The data set covers 15 crystals that contain nitrogen. For each of them it gives the elastic constant C11 and bulk modulus, calculated with PET-OMat-S using UPET.

<table>
<tr><th>crystal</th><th>structure</th><th>C11 (GPa)</th><th>bulk modulus (GPa)</th></tr>
<tr><td>In5Sb3N2</td><td>R3m</td><td>45</td><td>41</td></tr>
<tr><td>Ca6AsPN2</td><td>P4/mmm</td><td>143</td><td>62</td></tr>
<tr><td>InBSbN</td><td>R3m</td><td>158</td><td>83</td></tr>
<tr><td>LiMg4B3N6</td><td>Im-3m</td><td>199</td><td>95</td></tr>
<tr><td>Pt2NCl</td><td>P-4m2</td><td>173</td><td>121</td></tr>
<tr><td>YSc3In3N7</td><td>I4mm</td><td>325</td><td>168</td></tr>
<tr><td>Sc5In2N7</td><td>R-3m</td><td>371</td><td>186</td></tr>
<tr><td>ZnRu3N</td><td>Pm-3m</td><td>429</td><td>239</td></tr>
<tr><td>Sc2TaNbN4</td><td>P-6m2</td><td>528</td><td>254</td></tr>
<tr><td>Hf2CrWN2</td><td>P4mm</td><td>435</td><td>256</td></tr>
<tr><td>Ta2W3MoN6</td><td>P3m1</td><td>298</td><td>264</td></tr>
<tr><td>ZrTi4V2N7</td><td>R3m</td><td>455</td><td>272</td></tr>
<tr><td>Ta4Cr3WN8</td><td>P-6m2</td><td>512</td><td>274</td></tr>
<tr><td>TiTaNb2N4</td><td>P4/mmm</td><td>422</td><td>292</td></tr>
<tr><td>W4MoN5</td><td>P-6m2</td><td>602</td><td>359</td></tr>
</table>

At the top end of the bulk modulus range stands W4MoN5 with 359 GPa. The bottom end is In5Sb3N2 with 41 GPa. Across the table, a higher bulk modulus is mostly found in crystals whose elastic constant C11 is higher. One exception is Sc2TaNbN4: its elastic constant C11 is higher than that of TiTaNb2N4 (528 GPa against 422 GPa), yet its bulk modulus is lower, at 254 GPa against 292 GPa. Averaged over the 4 crystals that contain tungsten, the bulk modulus is 288 GPa, against 165 GPa for the rest.

These results say nothing about whether each crystal can be made. A number of them exist only on paper.